Band gap and effective hole mass for a set of crystals of space group P-3m1

This entry records calculated band gap and effective hole mass for 8 crystals of space group P-3m1. All values were obtained with r2SCAN as implemented in VASP 6.6.1. The structures used here are those obtained from a relaxation with PBEsol.

| crystal | band gap (eV) | hole mass (mₑ) |
|---|---|---|
| LaLuSc2O6 | 3.6 | 1.944 |
| MgNi2O3 | 1.8 | 1.307 |
| LaSc2AlO6 | 3.6 | 1.273 |
| Ba3ZrTi2O9 | 2.6 | 1.218 |
| Sr3ZrTi2O9 | 2.7 | 1.195 |
| Hf2GeO6 | 2.7 | 0.984 |
| ZrHf2O6 | 4.1 | 0.709 |
| Al2GaInS6 | 1.2 | 0.425 |

Comparing the effective hole mass with the band gap across the table reveals no clear pattern.